# The maximum zone-centre phonon frequency without LO shift, Young's modulus and lattice parameter a of crystals of space group Im-3m

Listed below are 11 crystals of space group Im-3m with their maximum zone-centre phonon frequency without LO shift, Young's modulus and lattice parameter a, each worked out in the unnamed code with PBEsol.

| crystal | max. phonon at Γ, no LO shift (cm⁻¹) | Young's modulus (GPa) | a (Å) |
|---|---|---|---|
| Cs4Br3Cl | 86.72 | 24.4 | 8.41 |
| Rb4Br3Cl | 98.66 | 25.5 | 8.06 |
| K4Br3Cl | 125.01 | 25.6 | 7.78 |
| Ta3W5 | 211.54 | 291.7 | 6.39 |
| GaNi4Ge3 | 222.06 | 70.7 | 5.82 |
| Ti3Mo5 | 275.45 | 79.5 | 6.25 |
| AlNi4Ge3 | 290.35 | 89.7 | 5.80 |
| V3Mo5 | 298.26 | 254.9 | 6.12 |
| V7Rh | 299.63 | 130.6 | 5.91 |
| V3W5 | 300.98 | 287.0 | 6.16 |
| Fe4Co3Pt | 316.75 | 155.6 | 5.73 |

On the whole, crystals with a higher Young's modulus also have a higher maximum zone-centre phonon frequency without LO shift, though not every pair follows this. Not every crystal fits, though. Ta3W5 has a higher Young's modulus than V7Rh (291.7 GPa against 130.6 GPa), yet a lower maximum zone-centre phonon frequency without LO shift (211.54 cm⁻¹ against 299.63 cm⁻¹). If we split the table, the 3 crystals that contain chlorine come to a mean Young's modulus of 25.2 GPa, against 170.0 GPa for all others. The Young's modulus ranges from 24.4 GPa for Cs4Br3Cl up to 291.7 GPa for Ta3W5.